# Computed maximum zone-centre phonon frequency without LO shift, minimum optical phonon frequency and mean nearest-neighbour distance for crystals that contain bismuth

This table gives calculated maximum zone-centre phonon frequency without LO shift, minimum optical phonon frequency and mean nearest-neighbour distance for 7 crystals that contain bismuth. The calculations used MACE-MPA-0 and were run in MACE 0.3.16.

| crystal | structure | max. phonon at Γ, no LO shift (cm⁻¹) | min. optical phonon at Γ (cm⁻¹) | mean nearest-neighbour distance (Å) |
|---|---|---|---|---|
| CsLiBi2O6 | R3 | 557 | 86.0 | 2.2055 |
| Na3Bi | P6_3/mmc | 176 | 33.7 | 3.1985 |
| Cd4Bi2O | I4/mmm | 315 | 30.2 | 2.5638 |
| AgAu3Bi4O8 | Imm2 | 536 | 21.7 | 2.1077 |
| MgReBiSb | I4/mmm | 218 | −95.3 | 2.9281 |
| KHf2BiO6 | P4/mmm | 772 | −160.2 | 2.2219 |
| KLiBi2O6 | R32 | 644 | −166.9 | 2.1846 |

At 3.1985 Å, Na3Bi has the largest mean nearest-neighbour distance in the table, and AgAu3Bi4O8, at 2.1077 Å, has the smallest. A larger mean nearest-neighbour distance tends to go with a lower maximum zone-centre phonon frequency without LO shift, although the relation is not strict. Compared with AgAu3Bi4O8, KHf2BiO6 has a larger mean nearest-neighbour distance (2.2219 Å versus 2.1077 Å) but a higher maximum zone-centre phonon frequency without LO shift (772 cm⁻¹ versus 536 cm⁻¹), contrary to the general pattern.

In the table of phonon frequencies, a negative value denotes an imaginary frequency, which indicates that the structure is not stable in this form.